Survey of elastic constant C13, longitudinal speed of sound and minimum optical phonon frequency in crystals that contain calcium

Calculations with SevenNet-0 in SevenNet 0.13.0 gave the elastic constant C13, longitudinal speed of sound and minimum optical phonon frequency of the 10 crystals that contain calcium shown below.

```
crystal     structure  C13 (GPa)  longitudinal speed of sound (km/s)  min. optical phonon at Γ (cm⁻¹)
RbCaCO3F        P-6m2       30.9                                5.06                              -71
CaGaAsO        P6_3mc       27.8                                4.38                               47
CaHf2PbO6      P4/mmm       85.2                                5.78                             -141
BaCaScNbO6         R3       79.5                                6.72                              116
CaSnSO2        P4/mmm       41.1                                6.43                             -215
Ca2ZnCl2O2     I4/mmm       33.9                                5.47                               96
Ca3Ru2O7       I4/mmm      129.8                                6.54                             -145
NaCaO2         P4/mmm       38.5                                6.42                              151
CaTa2O6      P4_2/mnm      115.1                                6.12                               32
CaMg2Sn2S5     I4/mmm       34.8                                4.72                               27
```

Where the elastic constant C13 is higher, the longitudinal speed of sound is mostly higher too. An exception is CaHf2PbO6. With a higher elastic constant C13 than CaSnSO2 (85.2 GPa and 41.1 GPa), it has the lower longitudinal speed of sound (5.78 km/s and 6.43 km/s). The highest elastic constant C13 in the table belongs to Ca3Ru2O7 (129.8 GPa), the lowest to CaGaAsO (27.8 GPa).

The phonon frequencies in this table follow the usual convention, with imaginary frequencies shown as negative numbers. Where these occur, the structure is unstable in its present form.